## Computed values for crystals of space group I4/mmm: mean nearest-neighbour distance and effective electron mass

For 8 crystals of space group I4/mmm, we collect here the mean nearest-neighbour distance and effective electron mass as calculated with revTPSS using VASP. Unlike the other columns, the mean atomic mass comes from the formula alone rather than from the calculations.

| crystal | mean nearest-neighbour distance (Å) | mean atomic mass (u) | electron mass (mₑ) |
|---|---|---|---|
| SnPb4Te5 | 3.211 | 158.6 | 0.1 |
| CsAuBr3 | 2.767 | 113.9 | 0.2 |
| Sc2GaN3 | 2.167 | 33.6 | 0.2 |
| Sc3In2N5 | 2.253 | 43.5 | 0.3 |
| Sr2PbO4 | 2.209 | 63.8 | 0.4 |
| Ca2GeO4 | 1.997 | 31.0 | 0.4 |
| Al2GaN3 | 2.033 | 27.6 | 0.5 |
| Sr2SiO4 | 2.037 | 38.2 | 0.5 |

The 3 crystals that contain oxygen have a mean effective electron mass of 0.4 mₑ, compared with 0.3 mₑ for the rest. Looking down the table, the crystals with a larger effective electron mass mostly show a smaller mean nearest-neighbour distance. Sr2SiO4 does not fit this tendency: its effective electron mass is larger than that of Ca2GeO4 (0.5 mₑ against 0.4 mₑ), yet its mean nearest-neighbour distance is larger (2.037 Å against 1.997 Å).